## Computed net spin moment per atom and degree of spin polarisation near the Fermi level for crystals that contain ruthenium

The following table presents calculated values of the net spin moment per atom and degree of spin polarisation near the Fermi level for 11 crystals that contain ruthenium. The calculations were performed in VASP with r2SCAN+rVV10. Prior to these calculations, the crystal structures were relaxed with r2SCAN. Unlike the other columns, the mean atomic mass is not calculated but is determined by the formula alone.

| crystal | net moment per atom (μB) | degree of spin polarisation (%) | mean atomic mass (u) |
|---|---|---|---|
| SrCaRu2O6 (Imm2) | 0.400 | 99.87 | 42.58 |
| Sr2ZrRuO6 (I4/m) | 0.200 | 100.00 | 46.35 |
| Sr2ZrRuO6 (P4/mmm) | 0.215 | 87.05 | 46.35 |
| SrRuO3 (I4/mcm) | 0.403 | 85.82 | 47.34 |
| Sr2RuSnO6 (P4/mmm) | 0.203 | 91.74 | 49.10 |
| BaSrRu2O6 (P4/mmm) | 0.418 | 61.43 | 52.31 |
| Sr2HfRuO6 (I4/m) | 0.200 | 100.00 | 55.08 |
| Co3NiRu (R3m) | 1.319 | 30.44 | 67.31 |
| ZrRuPb2O6 (P4/mmm) | 0.215 | 87.39 | 70.27 |
| CoRu7 (P-6m2) | 0.217 | 4.82 | 95.80 |
| Ru3Pb2Se2 (R-3m) | 0.278 | 39.21 | 125.08 |

Crystals with a higher degree of spin polarisation near the Fermi level tend to have a smaller net spin moment per atom, although the relation is not strict. Compared with Sr2ZrRuO6 (P4/mmm), SrCaRu2O6 has the higher degree of spin polarisation near the Fermi level (99.87 % against 87.05 %) and nevertheless the larger net spin moment per atom (0.400 μB against 0.215 μB), contrary to the tendency. A mean degree of spin polarisation near the Fermi level of 89.16 % is found for the 8 crystals that contain oxygen, compared with 24.82 % for the rest of the table.